Calculated density, transverse speed of sound and mean nearest-neighbour distance of crystals of space group Cm

I ran PET-MAD-S 1.6 calculations in UPET 0.3.1 for 12 crystals of space group Cm. The table gives the resulting density, transverse speed of sound and mean nearest-neighbour distance for each of them.

\begin{tabular}{lrrr}
\hline
crystal & density (g/cm³) & transverse speed of sound (km/s) & mean nearest-neighbour distance (Å) \\
\hline
K8Sb5P & 3.0 & 1.8 & 3.1882 \\
Li4La4Si5Ge & 4.4 & 3.0 & 2.7150 \\
Si5Pb3 & 6.1 & 1.6 & 2.5271 \\
Al2WSnO8 & 5.7 & 3.5 & 1.8352 \\
Al8GaInP10 & 2.8 & 4.0 & 2.3737 \\
GeSnTeSe & 5.8 & 1.8 & 2.7804 \\
Zn4CdSeS4 & 4.5 & 2.5 & 2.3636 \\
Nb2AsP & 7.2 & 3.6 & 2.5560 \\
Sc2Sn2Te5 & 5.6 & 2.0 & 2.9330 \\
Al5Ga3As4P4 & 3.6 & 3.4 & 2.3655 \\
LiAgF2 & 5.5 & 1.7 & 2.0564 \\
Ag2SbPS6 & 3.9 & 1.4 & 2.2344 \\
\hline
\end{tabular}

Of all entries, Al8GaInP10 has the highest transverse speed of sound, at 4.0 km/s, and Ag2SbPS6 the lowest, at 1.4 km/s. In this table, transverse speed of sound and density are not related in any clear way. The 3 crystals that contain aluminium have a mean transverse speed of sound of 3.6 km/s. For the others the mean is 2.2 km/s.